# Crystals of space group P-43m that contain tellurium: density, band gap and lattice parameter a

Recorded below are the density, band gap and lattice parameter a of 6 crystals of space group P-43m that contain tellurium. Every value was calculated with PBE using VASP 6.6.1.

| crystal | density (g/cm³) | band gap (eV) | a (Å) |
|---|---|---|---|
| TaCu3Te4 | 6.739 | 1.153 | 6.012 |
| Zn3CdTe4 | 5.463 | 0.879 | 6.291 |
| Cd4Te3S | 5.359 | 0.501 | 6.446 |
| La3ScCo4Te4 | 7.479 | 0.412 | 6.449 |
| ZnCd3Te4 | 5.487 | 0.655 | 6.513 |
| Y4Sb2Te3 | 4.413 | 0.000 | 7.176 |

TaCu3Te4 shows the largest band gap in the table (1.153 eV), Y4Sb2Te3 the smallest (0.000 eV). Sorting the table by lattice parameter a shows the band gap decreasing for the most part. An exception is ZnCd3Te4: its lattice parameter a is larger than that of Cd4Te3S (6.513 Å against 6.446 Å), yet its band gap is larger (0.655 eV against 0.501 eV).